Here you will find 14 crystals of space group R-3, each with its birefringence and transverse speed of sound. None of these values are measured. They come from PBE calculations run in VASP.

| crystal | birefringence, extraordinary less ordinary index | transverse speed of sound (km/s) |
|---|---|---|
| Sc2AlBiO6 | -0.371 | 3.55 |
| MgSiO3 | -0.037 | 5.68 |
| KSbO3 | -0.207 | 2.72 |
| Y2ScAlO6 | -0.132 | 3.96 |
| LaScB2O6 | -0.102 | 3.44 |
| MgSnO3 | -0.097 | 3.70 |
| Li6MoO6 | 0.096 | 4.03 |
| Li2TaPO6 | 0.090 | 4.62 |
| ScAlO3 | -0.057 | 4.99 |
| MgGeO3 | -0.097 | 4.44 |
| MgHfO3 | -0.146 | 3.25 |
| Ti2SnPbO6 | -0.273 | 2.52 |
| Li2WGeO6 | 0.105 | 4.19 |
| NaLiN2O6 | -0.253 | 2.79 |

As a rule, the transverse speed of sound is higher where the birefringence is higher. This is a tendency, not a strict law. KSbO3 and Sc2AlBiO6 go against this tendency. KSbO3 has the higher birefringence of the two (-0.207 against -0.371), yet its transverse speed of sound (2.72 km/s) is lower than that of Sc2AlBiO6 (3.55 km/s). Take the series MgSiO3 5.68 km/s, MgGeO3 4.44 km/s, MgSnO3 3.70 km/s. One element is replaced by the next one down its group each time, and each step lowers the transverse speed of sound. The highest transverse speed of sound here is that of MgSiO3, 5.68 km/s, and the lowest is that of Ti2SnPbO6, 2.52 km/s.